## Formation energy, volume per atom and density of crystals that contain silicon

For 14 crystals that contain silicon, the table gives the formation energy, volume per atom and density as calculated with LDA using SIESTA. The mean atomic mass is derived from the formula alone.

| crystal | structure | mean atomic mass (u) | formation energy (eV/atom) | volume per atom (Å³) | density (g/cm³) |
|---|---|---|---|---|---|
| Si3N4 | P6_3/m | 20 | -1.6313 | 10.30 | 3.230 |
| ZrHfSi2O8 | I-4m2 | 38 | -3.6091 | 10.53 | 5.963 |
| SiCO4 | P321 | 17 | -1.9971 | 10.98 | 2.624 |
| HfSi3C4 | P3m1 | 39 | -0.1253 | 11.52 | 5.601 |
| ZrTi2VSi8 | Pmm2 | 39 | -0.6278 | 13.95 | 4.590 |
| Ni2PtSi4Ge | P2/m | 62 | -0.3286 | 14.08 | 7.334 |
| Ti3TaSi4 | Pmmm | 55 | -0.5513 | 14.18 | 6.395 |
| NbSi2 | Fddd | 50 | -0.6100 | 14.23 | 5.799 |
| Si2GeSnC2 | Imm2 | 45 | 0.2178 | 14.62 | 5.141 |
| SiPb3C2 | P3m1 | 112 | 0.8275 | 20.01 | 9.316 |
| Si4GeSn | C222_1 | 51 | 0.0760 | 22.40 | 3.753 |
| ZrSi4Ge5 | R3m | 57 | 0.1366 | 22.47 | 4.188 |
| SiSn | R3m | 73 | 0.1795 | 26.46 | 4.606 |
| CdSiSb2 | I-42d | 96 | 0.1254 | 29.30 | 5.440 |

The formation energy and the volume per atom mostly rise together across the table. Compared with CdSiSb2, SiPb3C2 has the higher formation energy (0.8275 eV/atom against 0.1254 eV/atom) and still the smaller volume per atom (20.01 Å³ against 29.30 Å³). The tendency also fails for HfSi3C4 compared with NbSi2. Although HfSi3C4 has a higher formation energy, -0.1253 eV/atom against -0.6100 eV/atom, its volume per atom is smaller: 11.52 Å³ against 14.23 Å³.